### Maximum atomic spin moment, density of states near the Fermi level and degree of spin polarisation near the Fermi level for a set of crystals that contain ruthenium

For 8 crystals that contain ruthenium, the table gives maximum atomic spin moment, density of states near the Fermi level and degree of spin polarisation near the Fermi level as calculated with optB88-vdW in VASP 6.6.1. Relaxation of the structures was done separately, with PBEsol. The formula alone fixes the mean atomic mass, so it is not a result of the calculations.

| crystal | structure | max. spin moment of an atom (μB) | DOS within 0.2 eV of the Fermi level (states/eV per atom) | degree of spin polarisation (%) | mean atomic mass (u) |
|---|---|---|---|---|---|
| CaRuO3 | cubic perovskite | 1.1 | 0.504 | 2 | 37.83 |
| SrRuO3 | cubic perovskite | 1.1 | 0.548 | 3 | 47.34 |
| Co3RuSi4 | R3 | 0.2 | 0.599 | 36 | 48.78 |
| RuPbO3 | cubic perovskite | 0.9 | 0.622 | 6 | 71.25 |
| Hf2VRu3Si3 | Amm2 | 0.8 | 0.626 | 11 | 88.38 |
| BaRuO3 | cubic perovskite | 0.9 | 0.659 | 1 | 57.28 |
| AlRuN2 | P-4m2 | 0.4 | 0.689 | 56 | 39.02 |
| Co3Pd2RuSi3 | Amm2 | 0.8 | 0.873 | 31 | 63.88 |

Of all entries, AlRuN2 has the highest degree of spin polarisation near the Fermi level (56 %) and BaRuO3 the lowest (1 %). As a rule, where the degree of spin polarisation near the Fermi level is higher, the maximum atomic spin moment is smaller. Against this tendency, SrRuO3 has a higher degree of spin polarisation near the Fermi level than BaRuO3 (3 % against 1 %) and yet a larger maximum atomic spin moment (1.1 μB against 0.9 μB). In the series CaRuO3 2 %, SrRuO3 3 %, BaRuO3 1 %, one element moves down its group, but the degree of spin polarisation near the Fermi level does not change in one direction throughout. For the 4 crystals that contain oxygen, the mean degree of spin polarisation near the Fermi level is 3 %. For the rest it is 34 %.